Densities of states near the Fermi level of crystals that contain niobium

For 7 crystals that contain niobium, we calculated the densities of states near the Fermi level with r2SCAN+rVV10 in VASP, and the results are collected in the table below. Each structure had been relaxed with r2SCAN before the present calculations. From the formula alone, the mean atomic mass is fixed, so it is not a computed result.

\begin{tabular}{lrr}
\hline
crystal & mean atomic mass (u) & DOS within 0.2 eV of the Fermi level (states/eV per atom) \\
\hline
TaNb4N5 (Amm2) & 62 & 0.077 \\
TaNb2Al2W3 (C2) & 122 & 0.948 \\
TaNbCo2Ru2 (Imm2) & 99 & 1.304 \\
Nb3Sb (Pm-3n) & 100 & 0.519 \\
Sr2TiNbO6 (P4/mmm) & 41 & 0.197 \\
NbMoN2 (P-3m1) & 54 & 0.389 \\
Ta2Nb3N5 (C2/m) & 71 & 0.380 \\
\hline
\end{tabular}

A higher density of states near the Fermi level is, for most entries, accompanied by a higher mean atomic mass. Exceptions do occur. TaNbCo2Ru2 has a higher density of states near the Fermi level than TaNb2Al2W3 (1.304 states/eV per atom against 0.948 states/eV per atom), yet its mean atomic mass is lower (99 u against 122 u). Separating the 3 crystals that contain nitrogen from the rest gives mean densities of states near the Fermi level of 0.282 states/eV per atom and 0.742 states/eV per atom, respectively. At 1.304 states/eV per atom, the density of states near the Fermi level of TaNbCo2Ru2 is the highest in the table. That of TaNb4N5, 0.077 states/eV per atom, is the lowest.